# A table of density and elastic constant C13 for crystals of space group P6_3/mmc

The table lists the density and elastic constant C13 of 9 crystals of space group P6_3/mmc, all calculated with PET-MAD-S 1.6 in UPET 0.3.1.

```
crystal  density (g/cm³)  C13 (GPa)
Pd                 11.83        125
AlWN2              10.61        142
ThCd3               9.56         57
ScTaC2              8.83        141
Zr2RuC              7.84        113
Zr4SiC3             6.03        114
NaAgAs              5.97         48
MgCuSb              5.66         28
LiCuF2              4.78         70
```

The density and the elastic constant C13 largely go together: a higher density usually comes with a higher elastic constant C13. One exception is ThCd3, which has a higher density than Zr4SiC3 (9.56 g/cm³ against 6.03 g/cm³) but a lower elastic constant C13 (57 GPa against 114 GPa). The comparison of NaAgAs and LiCuF2 gives one more exception, because NaAgAs has the higher density (5.97 g/cm³ against 4.78 g/cm³) and still an elastic constant C13 that is lower, namely 48 GPa for NaAgAs compared with 70 GPa for LiCuF2. Among the crystals, 3 contain carbon. Their elastic constant C13 averages 123 GPa, while that of the others averages 78 GPa. The highest elastic constant C13 belongs to AlWN2 (142 GPa) and the lowest to MgCuSb (28 GPa).